Effective electron mass, band gap and mean nearest-neighbour distance across crystals of space group Imm2 that contain oxygen

For 15 crystals of space group Imm2 that contain oxygen, the effective electron mass, band gap and mean nearest-neighbour distance were calculated with r2SCAN using the unnamed plane-wave code, and the results are collected below. Unlike the other columns, the mean atomic mass is not computed but simply read off from the formula.

```
crystal      electron mass (mₑ)  band gap (eV)  mean atomic mass (u)  mean nearest-neighbour distance (Å)
Ba3In2Se3O3               0.413            0.8                  84.2                               2.4590
SrHf2PbO6                 0.491            4.0                  74.8                               2.1715
Ba3In2S3O3                0.419            1.0                  71.4                               2.4183
BaSrHf2O6                 0.604            4.5                  67.8                               2.1940
BaSrZr2O6                 0.672            4.0                  50.3                               2.2033
LuYGa2O6                  0.428            4.6                  49.9                               2.0076
LuYSc2O6                  0.631            4.0                  45.0                               2.1002
HfSiGeSnO8                0.330            2.8                  43.8                               1.8604
MgZn4S3O2                 0.215            1.3                  41.4                               2.0896
ScGa2InO6                 0.297            3.0                  39.5                               1.9761
Mg2Zn2CdO5                0.276            1.3                  37.2                               1.9951
MgZn4O5                   0.235            1.6                  36.6                               1.9671
ZrSiGeSnO8                0.343            2.8                  36.6                               1.8586
TiSiGeSnO8                1.635            2.3                  32.9                               1.8509
ZnSiO3                    0.364            3.3                  28.3                               1.8273
```

Of all the crystals listed, Ba3In2Se3O3 comes out with the largest mean nearest-neighbour distance (2.4590 Å), while ZnSiO3 has the smallest (1.8273 Å). In general, where the mean atomic mass is higher, the mean nearest-neighbour distance is larger too, with some exceptions. It does not hold for HfSiGeSnO8 and Mg2Zn2CdO5. Here the crystal with the higher mean atomic mass, HfSiGeSnO8 (43.8 u against 37.2 u), is also the one whose mean nearest-neighbour distance is smaller (1.8604 Å against 1.9951 Å). In the series TiSiGeSnO8 1.8509 Å, ZrSiGeSnO8 1.8586 Å, HfSiGeSnO8 1.8604 Å, only one element changes, moving down its group, and the mean nearest-neighbour distance goes up at every step. Keep in mind that these calculations say nothing about whether each crystal can be made. Some are known only from calculations.